## Maximum atomic spin moment and gap between filled and empty levels of phosphorus-doped crystals that contain oxygen: calculated values

The table lists the maximum atomic spin moment and gap between filled and empty levels of 7 phosphorus-doped crystals that contain oxygen, calculated with HISS in the unnamed code. All calculations used structures previously relaxed with HSE06.

| crystal | crystal structure | defect | max. spin moment of an atom (μB) | gap between filled and empty levels (eV) |
|---|---|---|---|---|
| SrAl4O7 | C2/c | P-doped, cell of 24 atoms | 0.4 | 2.54 |
| Sr3Ti2O7 | I4/mmm | P-doped, cell of 48 atoms | 0.5 | 2.04 |
| MgTi2O5 | Cmcm | P-doped, cell of 48 atoms | 0.5 | 2.79 |
| TiO2 | I4_1/amd | P-doped, cell of 30 atoms | 0.5 | 2.45 |
| Ba2LaNbO6 | C2/m | P-doped, cell of 40 atoms | 0.5 | 1.91 |
| SrCa4O5 | C2/m | P-doped, cell of 30 atoms | 0.6 | 1.85 |
| BiFeO3 | R3c | P-doped, cell of 40 atoms | 4.2 | 3.70 |

Among these crystals, the gap between filled and empty levels was largest for P-doped BiFeO3, with 3.70 eV, and smallest for P-doped SrCa4O5, with 1.85 eV. We found no systematic connection between the gap between filled and empty levels and the maximum atomic spin moment here. A mean gap between filled and empty levels of 2.14 eV was found for the 3 crystals that contain strontium, and one of 2.71 eV for the rest.